## On the density and volume per atom of crystals of two elements

The density and volume per atom of 9 crystals of two elements were calculated with revPBE+D3 by means of GPAW 26.7.0. The values are reported in the table below. The mean atomic mass given in the table is not a result of the calculations but follows directly from the formula.

```
crystal    structure  density (g/cm³)  mean atomic mass (u)  volume per atom (Å³)
SiC         wurtzite              3.2                    20                 10.50
TaS2       CdI2 type              7.1                    82                 19.10
GaP         wurtzite              4.0                    50                 20.94
GaAs        wurtzite              5.1                    72                 23.51
SnS2       CdI2 type              4.4                    61                 23.15
BeSe     zinc blende              4.3                    44                 16.98
GaN         wurtzite              5.8                    42                 11.94
SiO2             R32              2.0                    20                 16.34
BN          P6_3/mmc              2.4                    12                  8.70
```

In general, a higher mean atomic mass is accompanied by a higher density, although the relation is not strict. The tendency does not hold for GaP and GaN. Here GaP has the higher mean atomic mass (50 u, against 42 u for GaN), but its density, 4.0 g/cm³, is lower than the 5.8 g/cm³ found for GaN.

Despite the heavier atoms of GaP, its density is lower than that of GaN. This follows wholly from the larger volume per atom of GaP, which is 20.94 Å³, compared with 11.94 Å³ for GaN. When one element is exchanged for its heavier homologue down the group, as in GaN 5.8 g/cm³, GaP 4.0 g/cm³, GaAs 5.1 g/cm³, the density does not change in a single direction. Among the crystals listed, TaS2 has the highest density, at 7.1 g/cm³, whereas the lowest density, 2.0 g/cm³, belongs to SiO2.